The table that follows reports the lattice parameter c and density of 9 crystals of space group Imm2, each calculated with vdW-DF3-opt2 in Quantum ESPRESSO 7.5.

| crystal | c (Å) | density (g/cm³) |
|---|---|---|
| Al2W2S5O3 | 6.8198 | 5.743 |
| AlIn2Sb3 | 6.4336 | 5.168 |
| AlIn2As3 | 5.9887 | 4.964 |
| Zn2CdSe3 | 5.8517 | 5.380 |
| AlIn2P3 | 5.7697 | 4.036 |
| Zn2HgS3 | 5.6040 | 5.517 |
| Zn2CdS3 | 5.5731 | 4.417 |
| Zn2BeS3 | 5.2323 | 3.709 |
| Zn2CdO3 | 4.7677 | 6.043 |

Among these crystals, Al2W2S5O3 has the largest lattice parameter c at 6.8198 Å, while Zn2CdO3 has the smallest at 4.7677 Å. Within this table, the lattice parameter c and the density show no clear relation to each other.